For 18 crystals of space group R3c, the elastic constant C13, Poisson's ratio and bulk modulus were calculated with MACE-MPA-0 using MACE. The results are collected in the following table.

| crystal | C13 (GPa) | Poisson's ratio | bulk modulus (GPa) |
|---|---|---|---|
| TiInO3 | 113.08 | 0.3544 | 156 |
| AlGaSe3 | 33.80 | 0.3519 | 63 |
| AlInSe3 | 37.50 | 0.3450 | 61 |
| ZrCdO3 | 115.90 | 0.3346 | 159 |
| AlInS3 | 47.99 | 0.3266 | 81 |
| MnSnO3 | 119.20 | 0.3261 | 170 |
| YInO3 | 97.38 | 0.3252 | 145 |
| CrGaO3 | 133.78 | 0.3157 | 205 |
| ScFeO3 | 102.64 | 0.3128 | 162 |
| ScInO3 | 103.87 | 0.3077 | 162 |
| GaInO3 | 95.30 | 0.3077 | 162 |
| ScGaO3 | 99.75 | 0.3060 | 169 |
| LiNbO3 | 50.81 | 0.3018 | 94 |
| GdGaO3 | 70.92 | 0.2884 | 121 |
| MgPbO3 | 73.87 | 0.2763 | 122 |
| ScAlO3 | 91.52 | 0.2597 | 180 |
| MgSiO3 | 99.77 | 0.2435 | 216 |
| LiBiO3 | 50.01 | 0.2410 | 80 |

The elastic constant C13 ranges from 33.80 GPa for AlGaSe3 to 133.78 GPa for CrGaO3. Crystals with a higher elastic constant C13 tend to have a higher bulk modulus as well, although the relation is not strict. The trend does not hold for all pairs. The elastic constant C13 of TiInO3 is higher than that of ScAlO3 (113.08 GPa against 91.52 GPa), but its bulk modulus is lower (156 GPa against 180 GPa). The sequence ScAlO3 91.52 GPa, ScGaO3 99.75 GPa, ScInO3 103.87 GPa follows one element down its group while the other elements stay the same. Over this sequence the elastic constant C13 goes up at each step.